**The mean nearest-neighbour distance, electron affinity, minimum direct gap and layer spacing of sheets that contain iodine**

The table covers 12 sheets that contain iodine. Its columns give the mean nearest-neighbour distance, electron affinity, minimum direct gap and layer spacing, as calculated with PBE+D3(BJ) in Quantum ESPRESSO 7.5.

```
crystal                           form  mean nearest-neighbour distance (Å)  electron affinity (eV)  minimum direct gap (eV)  layer spacing (Å)
HgI2                          5 layers                                2.837                     4.8                    1.151             6.1787
LiInI2Br2                     2 layers                                2.770                     5.1                    1.633             6.6286
AgI                           2 layers                                2.890                     3.8                    1.645             6.3570
BiSbS2I2                      2 layers                                2.760                     4.6                    1.660            10.1007
CuI                 parallel, I over I                                2.595                     2.8                    1.821             7.7293
BiIO                          3 layers                                2.692                     4.7                    1.881             9.1363
SnPbI4                        2 layers                                3.197                     3.8                    2.195             7.0173
CdI2                          2 layers                                3.005                     3.9                    2.487             6.8461
PbI2       parallel, I over a deeper I                                3.240                     3.8                    2.491             7.0383
LaI3                          2 layers                                3.165                     3.7                    3.109             6.9517
LaIO                          2 layers                                2.753                     3.1                    3.343             9.0740
MgI2                          2 layers                                2.916                     2.7                    3.943             6.8504
```

The minimum direct gap ranges from 1.151 eV for HgI2 to 3.943 eV for MgI2. The minimum direct gap and the electron affinity tend to move in opposite directions. A larger minimum direct gap usually goes with a smaller electron affinity.

Compare PbI2 and CuI. The minimum direct gap is 2.491 eV for PbI2 and 1.821 eV for CuI. The electron affinity is 3.8 eV for PbI2 and 2.8 eV for CuI. So PbI2 has the larger minimum direct gap but the larger electron affinity. The minimum direct gap of LiInI2Br2 and AgI is nearly the same (1.633 eV and 1.645 eV). Their electron affinity values, 5.1 eV and 3.8 eV, are clearly apart.